**Table of density, Poisson's ratio and elastic constant C12 for crystals that contain niobium**

The values in the following table are the density, Poisson's ratio and elastic constant C12 of 17 crystals that contain niobium. I obtained them from PET-OMat-S calculations carried out in UPET 0.3.1.

| crystal | structure | density (g/cm³) | Poisson's ratio | C12 (GPa) |
|---|---|---|---|---|
| Nb2VSi5Ge | I4mm | 5.7 | 0.233 | 145 |
| NbAlCN | P4/mmm | 5.8 | 0.280 | 111 |
| NbMo3 | Fm-3m | 9.7 | 0.323 | 145 |
| TaNbGe | I4/mmm | 10.9 | 0.407 | 184 |
| Nb2Cu3 | P4/nmm | 8.6 | 0.380 | 115 |
| Ti2NbCN2 | P3m1 | 6.2 | 0.263 | 160 |
| Nb7Ru | I4/mmm | 8.8 | 0.404 | 189 |
| TaNbCrN3 | P3m1 | 10.0 | 0.327 | 183 |
| NbZn2Fe | P4/mmm | 7.9 | 0.320 | 80 |
| NbC | rock salt | 7.6 | 0.275 | 134 |
| TaNb3Mo2C3 | P3m1 | 9.3 | 0.306 | 128 |
| ZrNbN2 | P-3m1 | 7.4 | 0.287 | 130 |
| Nb3VWC5 | R3m | 8.8 | 0.267 | 178 |
| TiNb2Mo3 | P4/mmm | 8.7 | 0.437 | 145 |
| Ta4NbC4 | I4/m | 12.9 | 0.256 | 173 |
| NbSi5C6 | P3m1 | 3.8 | 0.258 | 97 |
| NbRuMo2O10 | P4mm | 4.6 | 0.296 | 67 |

Where one crystal has a higher elastic constant C12 than another, its density is usually higher too. Ti2NbCN2 has a higher elastic constant C12 than TaNb3Mo2C3 (160 GPa against 128 GPa), yet its density is lower: 6.2 g/cm³ against 9.3 g/cm³. I find the highest elastic constant C12 for Nb7Ru and the lowest for NbRuMo2O10, at 189 GPa and 67 GPa respectively.